# Density of states near the Fermi level, substitution energy and distance to the site's neighbours calculated for point defects in crystals that contain sodium

The table below lists the density of states near the Fermi level, substitution energy and distance to the site's neighbours of 6 point defects in crystals that contain sodium, all calculated with r2SCAN in VASP.

| crystal | crystal structure | defect | DOS within 0.4 eV of the Fermi level (states/eV per atom) | substitution energy (eV) | mean distance to neighbours (Å) |
|---|---|---|---|---|---|
| NaZnSb | P4/nmm | Ga-doped, cell of 24 atoms | 0.08 | 0.35 | 2.77 |
| NaCu2 | cubic Laves | Li-doped, cell of 24 atoms | 0.27 | 0.06 | 2.62 |
| NaSn5 | P-42_1m | In-doped, cell of 24 atoms | 0.22 | 0.99 | 3.60 |
| NaAlSi | P4/nmm | Sn-doped, cell of 24 atoms | 0.12 | 1.15 | 2.68 |
| Na2BrN | P-6m2 | O-doped, cell of 32 atoms | 0.32 | -2.04 | 1.65 |
| Na3InO2 | Pmmm | Cd-doped, cell of 24 atoms | 0.20 | 0.20 | 2.01 |

In this set, the distance to the site's neighbours was largest for In-doped NaSn5, with 3.60 Å, and smallest for O-doped Na2BrN, with 1.65 Å. Crystals with a higher substitution energy mostly had a larger distance to the site's neighbours as well. Sn-doped NaAlSi did not follow this tendency. Its substitution energy was higher than that of Ga-doped NaZnSb (1.15 eV against 0.35 eV), yet its distance to the site's neighbours was smaller, at 2.68 Å against 2.77 Å. We considered neutral defects only, and their energies assumed that atoms were exchanged with the pure elements.